**A table of density, mean nearest-neighbour distance and formation energy for crystals of space group P4mm**

Below you will find 9 crystals of space group P4mm, together with their density, mean nearest-neighbour distance and formation energy. These numbers were calculated using Quantum ESPRESSO 7.5 and PBEsol. Unlike the other columns, the mean atomic mass is simply worked out from the formula of each crystal.

| crystal | density (g/cm³) | mean atomic mass (u) | mean nearest-neighbour distance (Å) | formation energy (eV/atom) |
|---|---|---|---|---|
| YSc4GaN6 | 5.1 | 35.2 | 2.1516 | -1.669 |
| KNaMg2As2 | 2.9 | 43.4 | 2.8861 | -0.641 |
| TiCoCu2 | 8.0 | 58.5 | 2.4478 | -0.111 |
| Nb2CrMoN2 | 8.7 | 60.3 | 2.0943 | -0.930 |
| MoSiGe | 7.7 | 65.6 | 2.6107 | -0.407 |
| MnFeNi3Pd3 | 10.0 | 75.8 | 2.5135 | -0.105 |
| Ru4AsP | 10.1 | 85.0 | 2.3004 | -0.115 |
| Ru4SbP | 10.3 | 92.8 | 2.3665 | 0.008 |
| Ru4BiP | 11.4 | 107.4 | 2.3829 | 0.222 |

There is a tendency here: the higher the density, the higher the mean atomic mass. It does not hold for every pair. Compare YSc4GaN6 with KNaMg2As2. Although YSc4GaN6 has the higher density of the two (5.1 g/cm³ and 2.9 g/cm³), its mean atomic mass of 35.2 u is lower than the 43.4 u of KNaMg2As2. The volume per atom explains this result. For KNaMg2As2 it is 24.68 Å³, and for YSc4GaN6 it is 11.56 Å³. As density is mean atomic mass divided by volume per atom, the roomier packing of KNaMg2As2 makes it the less dense crystal, despite its heavier atoms. If we pick out the 3 crystals that contain phosphorus, their average density is 10.6 g/cm³. For the others, it is 7.1 g/cm³.